Table contents: maximum shift of a host atom, outward shift of the neighbours and defect formation energy of 8 point defects in crystals that contain gallium, from MACE-MPA-0+D3(BJ) calculations performed with MACE.

| crystal | crystal structure | defect | max. shift of a host atom (Å) | mean outward shift of neighbours (Å) | defect formation energy (eV) |
|---|---|---|---|---|---|
| Sc2AlGaO6 | R3 | Al-on-Sc antisite (site 2 of 2), cell of 40 atoms | 0.154 | −0.121 | 1.580 |
| GaAlP2 | P-4m2 | P vacancy, cell of 31 atoms | 0.455 | −0.391 | 2.993 |
| AlGa5P3N3 | P3m1 | Ga vacancy (site 3 of 5), cell of 47 atoms | 0.208 | 0.066 | 2.957 |
| GaInN2 | R3m | N vacancy (next to 3 Ga and 1 In), cell of 27 atoms | 0.408 | −0.035 | 2.525 |
| AlGaInN3 | P3m1 | Al-on-Ga antisite, cell of 24 atoms | 0.034 | −0.032 | −2.212 |
| AlGaIn6N8 | P3m1 | In vacancy (site 2 of 2), cell of 31 atoms | 0.161 | 0.079 | 5.625 |
| YGaN2 | P-4m2 | Y vacancy, cell of 31 atoms | 0.303 | 0.096 | 7.286 |
| GaIn2P3 | P3m1 | In-on-Ga antisite, cell of 24 atoms | 0.144 | 0.118 | 0.286 |

The maximum shift of a host atom of the P vacancy in GaAlP2, 0.455 Å, is the maximum of the set. The minimum, 0.034 Å, belongs to the Al-on-Ga antisite in AlGaInN3. A higher defect formation energy is mostly accompanied by a larger maximum shift of a host atom. The In vacancy in AlGaIn6N8 deviates from this trend: its defect formation energy (5.625 eV) exceeds that of the N vacancy in GaInN2 (2.525 eV), yet its maximum shift of a host atom (0.161 Å) is smaller than that of the N vacancy in GaInN2 (0.408 Å). Defect formation energy is almost the same for the P vacancy in GaAlP2 and the Ga vacancy in AlGa5P3N3 (2.993 eV, 2.957 eV), whereas their maximum shift of a host atom values are 0.455 Å and 0.208 Å. The defects considered carry no charge, and the elemental phases serve as the source and sink of exchanged atoms.